Data set: minimum direct gap, ionisation energy and electron affinity of sheets that contain sulfur

This data set contains 8 sheets that contain sulfur. For each, VASP with r2SCAN+rVV10 provides the calculated minimum direct gap, ionisation energy and electron affinity. The crystal structures come from an earlier relaxation with PBE+D3(BJ).

```
crystal,form,minimum direct gap (eV),ionisation energy (eV),electron affinity (eV)
SnS2,"turned 180°, S over Sn",1.96,7.060,5.332
Bi2Se2S,3 layers,0.60,5.706,5.105
ZrHf4S10,single layer,1.51,6.686,5.199
ZrHf2S6,2 layers,1.90,6.675,5.274
MoS2,"turned 180°, S over S",1.91,5.884,4.229
ZrS2,"parallel, S over Zr",1.97,6.700,5.479
InS,"turned 180°, S over S",2.03,6.483,4.501
HfS2,4 layers,2.22,6.612,5.239
```

At 5.479 eV, the electron affinity of ZrS2 is the largest in the table. MoS2 sits at the other end with 4.229 eV. In most cases, a crystal whose electron affinity is larger also has a higher ionisation energy.

Compare Bi2Se2S with MoS2: Bi2Se2S has a larger electron affinity (5.105 eV against 4.229 eV), and still its ionisation energy is lower (5.706 eV against 5.884 eV). Averaged over the 3 crystals that contain zirconium, the electron affinity comes to 5.317 eV. The other crystals give a mean of 4.881 eV.